For 14 tin-doped crystals, the distance to the site's neighbours and change in volume per atom were calculated with PET-OMat-S using UPET, and the results are gathered in the following table.

```
crystal,crystal structure,defect,mean distance to neighbours (Å),change in volume (%)
CrH2,fluorite,"Sn-doped, cell of 24 atoms",2.318,14.029
PdSe2,Pa-3,"Sn-doped, cell of 24 atoms",2.911,4.688
YAlO3,Pnma,"Sn-doped, cell of 40 atoms",2.056,3.142
B3SbAs2,P3m1,"Sn-doped, cell of 24 atoms",2.249,2.429
FeAs2,Pnnm,"Sn-doped, cell of 24 atoms",2.567,2.161
MgZn3O4,Cm,"Sn-doped, cell of 48 atoms",2.234,2.038
Al2Ga3As5,R3m,"Sn-doped, cell of 30 atoms",2.602,1.777
SiGe,Imm2,"Sn-doped, cell of 30 atoms",2.588,1.547
Al5SbAs3P,R3m,"Sn-doped, cell of 40 atoms",2.621,1.474
AlAs,I-4m2,"Sn-doped, +1.5% biaxial strain in the (001) plane, cell of 54 atoms",2.596,0.718
In4AsP3,R3m,"Sn-doped, cell of 32 atoms",2.589,0.405
ScInO3,P6_3/mmc,"Sn-doped, cell of 30 atoms",2.186,0.333
TaNbO5,Cm,"Sn-doped, cell of 28 atoms",2.074,0.223
Ga3SbAs2,P3m1,"Sn-doped, cell of 36 atoms",2.609,-0.071
```

The largest distance to the site's neighbours in the table is found for Sn-doped PdSe2, namely 2.911 Å, and the smallest for Sn-doped YAlO3, namely 2.056 Å. For the crystals considered here, knowing the distance to the site's neighbours says little about the change in volume per atom, as no consistent relation between them can be seen. For the 4 crystals that contain oxygen, the distance to the site's neighbours averages 2.138 Å, whereas for the remaining crystals it averages 2.565 Å.